# Band gap and mean nearest-neighbour distance of films that contain tellurium

The band gap and mean nearest-neighbour distance of 11 films that contain tellurium are shown below. They were computed with Quantum ESPRESSO at the PBE level.

| crystal | crystal structure | film | band gap (eV) | mean nearest-neighbour distance (Å) |
|---|---|---|---|---|
| Pb5Te2Se3(100) | C2/m | 19.4 Å | 0.565 | 3.0193 |
| ZrTe(100) | Pnma | 3.7 Å | 0.000 | 2.8978 |
| MnZnTe2(10-10) | P-3m1 | 3.6 Å | 0.000 | 2.8115 |
| HgTe(10-10) | P3_121 | 14.9 Å | 0.849 | 2.7485 |
| Pd3Pt2Te5(11-20) | – | 10 Å, Pt at the surface | 0.000 | 2.7284 |
| Au2Ge2Te5(11-20) | P-3m1 | 4.2 Å | 0.000 | 2.7158 |
| PdSbTe(001) | P2_13 | 13.3 Å | 0.000 | 2.7049 |
| Cd5Te3Se2(010) | Cm | 9.1 Å | 1.330 | 2.6994 |
| Pd2TeSe(11-20) | P-6m2 | 6.1 Å | 0.000 | 2.6077 |
| CoTe(11-20) | NiAs type | 7.9 Å | 0.000 | 2.5087 |
| Zn3TeSeS(010) | Cm | 8.2 Å | 1.973 | 2.3890 |

The band gap does not follow the mean nearest-neighbour distance in any clear way here. Pb5Te2Se3(100) has the largest mean nearest-neighbour distance in the table (3.0193 Å). The smallest belongs to Zn3TeSeS(010) (2.3890 Å).